Table of volume per atom, shear modulus, elastic constant C12 and Debye temperature for crystals of two elements

For 10 crystals of two elements, the volume per atom, shear modulus, elastic constant C12 and Debye temperature were computed with PBEsol using GPAW, and the results are collected in the following table.

| crystal | structure | volume per atom (Å³) | shear modulus (GPa) | C12 (GPa) | elastic Debye temperature (K) |
|---|---|---|---|---|---|
| CsH | rock salt | 30.56 | 8 | 2.09 | 151.71 |
| SnO | rock salt | 15.91 | 23 | 75.75 | 242.05 |
| LaBi | rock salt | 35.27 | 28 | 12.76 | 188.21 |
| SiSn | P6_3mc | 26.86 | 38 | 39.39 | 321.05 |
| GaAs | Pa-3 | 21.06 | 42 | 42.31 | 324.74 |
| BaPt2 | cubic Laves | 20.74 | 48 | 94.19 | 224.94 |
| Fe3Au | Cu3Au type | 12.94 | 72 | 167.05 | 352.48 |
| TaAs2 | I4/mmm | 16.34 | 91 | 123.56 | 372.44 |
| NiIr | P4/mmm | 12.28 | 147 | 200.78 | 424.06 |
| ZrIr3 | Cu3Au type | 15.16 | 168 | 224.90 | 405.46 |

Of the crystals listed, LaBi has the largest volume per atom, 35.27 Å³, and NiIr has the smallest volume per atom, 12.28 Å³. In general, the volume per atom is smaller where the elastic constant C12 is higher. A counterexample is LaBi, whose elastic constant C12 (12.76 GPa) is higher than that of CsH (2.09 GPa) but whose volume per atom (35.27 Å³) is larger than the value for CsH (30.56 Å³).